**Mean nearest-neighbour distance and surface energy for a set of films with (10-10) faces**

For 12 films with (10-10) faces, the table gives mean nearest-neighbour distance and surface energy. The values come from CHGNet 0.3.0 calculations run in the chgnet package.

| crystal | crystal structure | film | mean nearest-neighbour distance (Å) | surface energy (J/m²) |
|---|---|---|---|---|
| NiTe(10-10) | NiAs type | 6.9 Å | 2.5858 | 0.33 |
| ZnSe(10-10) | wurtzite | 3.5 Å | 2.3987 | 0.18 |
| BaMoS3(10-10) | P6_3/mmc | 17.3 Å | 2.6142 | 0.08 |
| AlN(10-10) | P6_3/mmc | 5.7 Å | 1.8708 | 1.37 |
| NiPdSi(10-10) | P-62m | 10.7 Å | 2.3233 | 1.01 |
| ZrTi2C3(10-10) | P-3m1 | 5.5 Å | 2.0409 | 2.83 |
| CrTe(10-10) | NiAs type | 7.1 Å | 2.7864 | 0.17 |
| FeGe(10-10) | P6/mmm | 5.7 Å | 2.3900 | 1.10 |
| MgZnSe2(10-10) | P6_3mc | 10.8 Å | 2.4616 | 0.36 |
| CrAg2O2(10-10) | P-3m1 | 7.6 Å | 2.0807 | 0.73 |
| Al(10-10) | hcp | 9.8 Å | 2.8068 | 0.42 |
| VP(10-10) | NiAs type | 5.4 Å | 2.3793 | 0.65 |

On the whole, mean nearest-neighbour distance runs against surface energy: where the surface energy is higher, the mean nearest-neighbour distance tends to be smaller. The trend does not hold for Al(10-10) and ZnSe(10-10). Although the surface energy of Al(10-10) is higher (0.42 J/m² versus 0.18 J/m²), its mean nearest-neighbour distance is larger (2.8068 Å versus 2.3987 Å). Mean nearest-neighbour distance ranges from 1.8708 Å for AlN(10-10) up to 2.8068 Å for Al(10-10).